### Overview of minimum direct gaps in crystals that contain selenium

This table collects 11 crystals that contain selenium. Their minimum direct gaps were calculated with GPAW 26.7.0 at the GLLB-SC level. The structures used here were relaxed beforehand with LDA. Keep in mind that the mean atomic mass comes from the chemical formula, not from the calculations.

| crystal | minimum direct gap (eV) | mean atomic mass (u) |
|---|---|---|
| Cd2SeS (P3m1) | 1.734 | 84.0 |
| TlBiTeSe (R3m) | 0.476 | 155.0 |
| Zn3SeS2 (Cc) | 3.442 | 56.5 |
| Mg3Cd4HgSe8 (Pm) | 1.935 | 84.7 |
| ZrHfSe4 (Pmmn) | 0.897 | 97.6 |
| Pb2TeSe (R-3m) | 0.916 | 155.2 |
| Y4Te4SeS (Imm2) | 1.841 | 97.7 |
| Pb3TeSe2 (C2/m) | 0.702 | 151.2 |
| Cd8SeS7 (P3m1) | 1.907 | 75.2 |
| Zn8SeS7 (P3m1) | 3.107 | 51.7 |
| ZnCd3Te2Se2 (Cmm2) | 1.377 | 102.0 |

As a rule of thumb for this set, the higher the mean atomic mass, the smaller the minimum direct gap, with some exceptions. The trend does not hold for Pb2TeSe and Pb3TeSe2. Pb2TeSe has a higher mean atomic mass than Pb3TeSe2 (155.2 u and 151.2 u). Its minimum direct gap of 0.916 eV is still larger than the 0.702 eV of Pb3TeSe2. ZnCd3Te2Se2 likewise does not follow the tendency when set against ZrHfSe4. With 102.0 u, its mean atomic mass is higher than the 97.6 u of ZrHfSe4, while its minimum direct gap is larger, at 1.377 eV compared with 0.897 eV. At the upper end of the minimum direct gap range is Zn3SeS2, with 3.442 eV. At the lower end is TlBiTeSe, with 0.476 eV.